We calculated the net spin moment per atom and mean nearest-neighbour distance of 8 crystals that contain nickel. The calculations used r2SCAN and were run in the unnamed plane-wave code.

| crystal | net moment per atom (μB) | mean nearest-neighbour distance (Å) |
|---|---|---|
| CoNiPd4Sn2 (Pmmm) | 0.20 | 2.72 |
| MnNi4Ge3 (Im-3m) | 0.56 | 2.51 |
| MnFeNi6 (Fm-3m) | 1.37 | 2.50 |
| Ga2Ni9Ge (P-3m1) | 0.19 | 2.49 |
| Mn2FeCo2Ni2Cu (P4mm) | 1.82 | 2.45 |
| MgNiO2 (P-6m2) | 0.50 | 1.99 |
| Ni3SeO6 (R3) | 0.60 | 1.88 |
| FeNiH4 (Cmmm) | 0.46 | 1.65 |

CoNiPd4Sn2 has the largest mean nearest-neighbour distance in the table, 2.72 Å. FeNiH4 has the smallest, 1.65 Å. Here the mean nearest-neighbour distance and the net spin moment per atom seem unrelated. Neither tracks the other in a clear way. Compare MnFeNi6 (mean nearest-neighbour distance 2.50 Å, net spin moment per atom 1.37 μB) with Ga2Ni9Ge (mean nearest-neighbour distance 2.49 Å, net spin moment per atom 0.19 μB). The mean nearest-neighbour distances nearly match, the net spin moments per atom do not.